**A table of minimum direct gap, density and lattice parameter a for crystals of space group P3m1 that contain phosphorus**

We calculated the minimum direct gap, density and lattice parameter a of 7 crystals of space group P3m1 that contain phosphorus with PW91, using SIESTA 5.4.2, and list them in the table. Unlike the other columns, the mean atomic mass is not calculated but taken from the chemical formula.

| crystal | mean atomic mass (u) | minimum direct gap (eV) | density (g/cm³) | a (Å) |
|---|---|---|---|---|
| AlBPN | 20.7 | 1.366 | 2.9 | 3.19 |
| Al2GaP3 | 36.1 | 1.956 | 2.8 | 3.92 |
| Al2InP3 | 43.6 | 1.792 | 3.2 | 4.02 |
| ScGaP2 | 44.2 | 1.356 | 3.1 | 4.02 |
| AlGaInP3 | 50.7 | 0.951 | 3.7 | 4.02 |
| Al2InAsP2 | 50.9 | 1.495 | 3.5 | 4.07 |
| GaInP2 | 61.6 | 0.396 | 4.3 | 4.06 |

At 4.07 Å, the lattice parameter a of Al2InAsP2 is the largest in the table. At the other end stands AlBPN, whose lattice parameter a of 3.19 Å is the smallest. The lattice parameter a and the mean atomic mass largely go together: a larger lattice parameter a usually comes with a higher mean atomic mass. One exception is Al2InAsP2, which has a larger lattice parameter a than GaInP2 (4.07 Å against 4.06 Å) but a lower mean atomic mass (50.9 u against 61.6 u).